### Defect formation energy and density of states near the Fermi level for point defects in crystals that contain ruthenium

I calculated the defect formation energy and density of states near the Fermi level of 12 point defects in crystals that contain ruthenium with PBEsol, using GPAW 26.7.0, and put the results in the table below.

| crystal | crystal structure | defect | defect formation energy (eV) | DOS within 0.4 eV of the Fermi level (states/eV per atom) |
|---|---|---|---|---|
| RuBiO3 | R3c | Ru-on-Bi antisite, cell of 30 atoms | 2.111 | 0.57 |
| Al2NiRu | Heusler | Al-on-Ru antisite, cell of 32 atoms | 1.845 | 0.41 |
| HfRuP | P-62m | P vacancy (next to 6 Hf and 3 Ru), cell of 26 atoms | 4.302 | 0.49 |
| Al4Co2PtRu | Cmmm | Co-on-Pt antisite, −1.5% biaxial strain in the (001) plane, cell of 32 atoms | 0.998 | 0.38 |
| RuSi | CsCl type | Si-on-Ru antisite, cell of 32 atoms | 2.632 | 0.26 |
| Ru2Si | Pnma | Ru vacancy (site 2 of 2), cell of 23 atoms | 1.784 | 0.86 |
| RuTe2 | Pa-3 | O interstitial, cell of 25 atoms | 0.649 | 0.13 |
| Ti2TaNbRu4 | R-3m | Ru-on-Ta antisite, cell of 32 atoms | 1.076 | 0.80 |
| Al2Ru | P4/mmm | Ru interstitial, cell of 25 atoms | -0.701 | 0.41 |
| TiNbRuMo | F-43m | Ru-on-Ti antisite, cell of 32 atoms | 0.609 | 0.80 |
| YRu2Si2 | I4/mmm | Y vacancy, cell of 24 atoms | 5.260 | 0.52 |
| TiVRuC | P-3m1 | Ti vacancy, cell of 31 atoms | 5.112 | 0.71 |

For these entries the density of states near the Fermi level and the defect formation energy look unrelated, at least without a clear trend one way or the other. Of all the entries, the Ru vacancy in Ru2Si comes out with the highest density of states near the Fermi level (0.86 states/eV per atom), while the lowest density of states near the Fermi level belongs to the O interstitial in RuTe2 (0.13 states/eV per atom).

The defect energies are for neutral defects, with atoms exchanged with the pure elements.